## Crystals of space group I-4 that contain sulfur: longitudinal speed of sound, lattice parameter c and elastic constant C44

The table below lists the longitudinal speed of sound, lattice parameter c and elastic constant C44 of 6 crystals of space group I-4 that contain sulfur, calculated with r2SCAN in GPAW.

| crystal | longitudinal speed of sound (km/s) | c (Å) | C44 (GPa) |
|---|---|---|---|
| In2CdS4 | 3.559 | 11.16 | 25.02 |
| ZnAg2SiS4 | 4.686 | 10.20 | 24.75 |
| In4SeC2S | 4.845 | 10.75 | 54.88 |
| Li2ZnSiS4 | 5.625 | 10.03 | 36.44 |
| ZnCu2SiS4 | 5.844 | 10.36 | 51.92 |
| Al4SeC2S | 8.134 | 9.75 | 99.49 |

As a rule, where the longitudinal speed of sound was higher, the elastic constant C44 was higher too. ZnAg2SiS4 and In2CdS4 went against this trend. ZnAg2SiS4 had the higher longitudinal speed of sound of the two (4.686 km/s against 3.559 km/s), yet its elastic constant C44 was lower: 24.75 GPa against 25.02 GPa. Of all entries, Al4SeC2S had the highest longitudinal speed of sound (8.134 km/s) and In2CdS4 the lowest (3.559 km/s).